# Results for crystals of space group P4mm that contain platinum: maximum atomic spin moment, density of states near the Fermi level and degree of spin polarisation near the Fermi level

For 17 crystals of space group P4mm that contain platinum, the maximum atomic spin moment, density of states near the Fermi level and degree of spin polarisation near the Fermi level were calculated with PBEsol using Quantum ESPRESSO, and the results are gathered in the following table.

```
crystal      max. spin moment of an atom (μB)  DOS within 0.2 eV of the Fermi level (states/eV per atom)  degree of spin polarisation (%)
Co2Ni3Pt3                               1.913                                                        1.4                             70.3
ZnCo3PdPt3                              1.989                                                        1.0                             66.3
FeCo3Ni3Pt                              2.741                                                        1.0                             64.4
Co3Ni3Pt2                               1.865                                                        1.1                             63.2
CoNiPdPt                                1.998                                                        1.1                             62.9
CoNiCu3Pt                               1.776                                                        1.0                             58.7
CoNi3Pt4                                1.957                                                        1.3                             55.8
Ni3Pd2Pt3                               0.850                                                        1.6                             50.6
FeNi3Pt4                                3.052                                                        1.2                             48.3
Fe3Ni3Pt2                               2.899                                                        0.8                             48.2
AlCoNiPt                                1.323                                                        1.0                             45.4
MnFe2Ni5Pt2                             3.165                                                        1.2                             42.1
Co3Pd3Pt2                               1.998                                                        1.0                             40.7
Mn2Ni3Pt3                               3.392                                                        1.0                             15.3
Al3CoPtRu                               0.281                                                        0.4                              5.4
Mn3Ni2Pt3                               3.215                                                        1.1                              3.6
CoNiPtRu3                               1.055                                                        1.3                              3.5
```

Within this set, Mn2Ni3Pt3 has the largest maximum atomic spin moment, at 3.392 μB, whereas Al3CoPtRu has the smallest maximum atomic spin moment, at 0.281 μB. For the crystals considered here, knowing the maximum atomic spin moment says little about the density of states near the Fermi level, as no consistent relation between them can be seen. The mean maximum atomic spin moment is 3.257 μB among the 3 crystals that contain manganese and 1.836 μB among those that do not. Whether all of these crystals can be prepared is not something these calculations reveal, and several of them exist so far only on paper.